**Calculated band gap and mean nearest-neighbour distance of crystals of four elements**

For 15 crystals of four elements, the band gap and mean nearest-neighbour distance were calculated with PBEsol, using Quantum ESPRESSO 7.5. The table collects the results. No calculation enters the mean atomic mass, which is fixed by the formula of each crystal.

```
crystal             band gap (eV)  mean nearest-neighbour distance (Å)  mean atomic mass (u)
Zn2InPN4 (I-4)              1.465                                 1.82                  41.6
Al2CuAsS2 (I-4m2)           0.842                                 2.31                  42.8
Na2WSnO6 (R-3)              2.880                                 2.01                  44.5
Ca2ZrHfO6 (P4/mmm)          3.438                                 2.21                  44.6
Al3InSbN3 (Pm)              0.000                                 1.99                  44.9
VCo3Si3Ge (R3)              0.000                                 2.30                  48.1
Mn9Cu3C2N (P-3m1)           0.000                                 2.04                  48.2
TiTaCr2C2 (P4mm)            0.000                                 2.00                  59.5
ZrHfCrN3 (P3m1)             0.000                                 2.16                  60.6
AlGa2InAs4 (I-42m)          0.471                                 2.48                  72.6
Al6CuPt3Rh2 (Cmmm)          0.000                                 2.61                  84.7
Al2In5SbAs6 (Imm2)          0.000                                 2.59                  85.7
HfTaPb2O6 (Fm-3m)           0.000                                 2.19                  87.0
Cd5HgTe5Se (Cm)             0.241                                 2.76                 123.3
Pb4TeSe2S (Pmm2)            0.000                                 2.98                 143.3
```

The largest mean nearest-neighbour distance belongs to Pb4TeSe2S (2.98 Å), the smallest mean nearest-neighbour distance to Zn2InPN4 (1.82 Å). As a rule, though not without exceptions, a higher mean atomic mass goes with a larger mean nearest-neighbour distance in this table. Compare TiTaCr2C2 with Al2CuAsS2: a higher mean atomic mass for TiTaCr2C2 (59.5 u against 42.8 u) comes with a smaller mean nearest-neighbour distance (2.00 Å against 2.31 Å).